**The change in volume per atom and distance to the site's neighbours of point defects in crystals that contain zirconium**

Each of the 9 point defects in crystals that contain zirconium in the table has its change in volume per atom and distance to the site's neighbours from a calculation with PBEsol, run in VASP.

<table>
<tr><th>crystal</th><th>crystal structure</th><th>defect</th><th>change in volume (%)</th><th>mean distance to neighbours (Å)</th></tr>
<tr><td>Zr2InC</td><td>P6_3/mmc</td><td>25% Al</td><td>-1.3</td><td>3.18</td></tr>
<tr><td>Zr2TiPb3O9</td><td>Pm</td><td>5.56% P</td><td>5.6</td><td>2.73</td></tr>
<tr><td>ZrAl2</td><td>P6_3/mmc</td><td>In-doped, cell of 36 atoms</td><td>0.9</td><td>2.71</td></tr>
<tr><td>ZrHfTaN3</td><td>P3m1</td><td>16.7% O</td><td>0.1</td><td>2.30</td></tr>
<tr><td>Zr3C2</td><td>R-3c</td><td>16.7% Hf</td><td>-0.8</td><td>2.29</td></tr>
<tr><td>ZrN</td><td>rock salt</td><td>W-doped, cell of 32 atoms</td><td>-1.2</td><td>2.25</td></tr>
<tr><td>ZrWCO</td><td>R3m</td><td>Hf-doped, cell of 28 atoms</td><td>-0.1</td><td>2.20</td></tr>
<tr><td>ZrTiN2</td><td>P4/mmm</td><td>12.5% Hf</td><td>-0.3</td><td>2.18</td></tr>
<tr><td>ZrTiO4</td><td>C2/m</td><td>Nb-doped, cell of 36 atoms</td><td>1.1</td><td>1.98</td></tr>
</table>

Sorting by distance to the site's neighbours leaves the change in volume per atom without a recognisable pattern. The largest distance to the site's neighbours belongs to Zr2InC with 25% Al (3.18 Å), the smallest distance to the site's neighbours to Nb-doped ZrTiO4 (1.98 Å). With almost equal distances to the site's neighbours (2.73 Å and 2.71 Å), Zr2TiPb3O9 with 5.56% P and In-doped ZrAl2 still differ clearly in change in volume per atom, at 5.6 % and 0.9 %.